For 19 point defects in crystals that contain sulfur, the maximum gap near the Fermi level and maximum shift of a host atom were calculated with PBEsol using VASP, and the values are given below.

| crystal | crystal structure | defect | max. gap near the Fermi level (eV) | max. shift of a host atom (Å) |
|---|---|---|---|---|
| Zn3Hg2SeS4 | R3m | S vacancy (site 2 of 4), cell of 29 atoms | 1.046 | 0.60 |
| Zn3SeS2 | P3m1 | S interstitial, cell of 25 atoms | 1.117 | 1.39 |
| Be5SO4 | R3m | Be vacancy (site 1 of 5), cell of 39 atoms | 1.377 | 0.19 |
| Sb2S3 | – | Sb-on-S antisite (3-fold site), sheet, cell of 30 atoms | 0.770 | 0.14 |
| Bi2Sb2Te5S | – | Te vacancy (site 3 of 5), sheet, cell of 19 atoms | 0.354 | 0.18 |
| CdS | P6_3mc | S vacancy (site 1 of 2), cell of 31 atoms | 1.244 | 0.68 |
| MgCdSeS | Pmm2 | S-on-Se antisite (site 1 of 3), cell of 24 atoms | 1.553 | 0.09 |
| BiSb3Te3S3 | – | S vacancy (next to 2 Bi and 1 Sb), sheet, cell of 19 atoms | 0.533 | 0.25 |
| Mg2HgSeS2 | P3m1 | Mg vacancy (next to 3 S and 1 Se), cell of 23 atoms | 1.075 | 0.37 |
| AlTlSeS | R3m | Se vacancy, cell of 27 atoms | 0.211 | 0.26 |
| Be3CdSeS3 | P3m1 | Be interstitial, cell of 33 atoms | 1.084 | 0.29 |
| ZrTiS4 | P2_1/m | S interstitial, cell of 25 atoms | 0.428 | 0.37 |
| Ag2S | Cmcm | S-on-Ag antisite (3-fold site), −2.4% biaxial strain in the (001) plane, cell of 24 atoms | 0.563 | 1.11 |
| Cd6SeS5 | Cm | S vacancy (site 2 of 5), cell of 35 atoms | 1.485 | 0.66 |
| PtSnS4 | Imma | O interstitial, cell of 25 atoms | 0.617 | 0.59 |
| Al2CdS4 | spinel | Al interstitial, cell of 29 atoms | 0.987 | 1.74 |
| Cd6TeSe2S3 | Cm | Te interstitial, cell of 37 atoms | 0.421 | 1.62 |
| BaCSNCl | P2_1/m | S vacancy, cell of 29 atoms | 4.120 | 0.67 |
| ZnS | P6_3mc | S vacancy (site 2 of 2), +1.6% biaxial strain in the (0001) plane, cell of 31 atoms | 1.528 | 0.63 |

Across these crystals, the maximum shift of a host atom gives no clear indication of the maximum gap near the Fermi level. The largest maximum gap near the Fermi level in the table is found for the S vacancy in BaCSNCl (4.120 eV), the smallest for the Se vacancy in AlTlSeS (0.211 eV).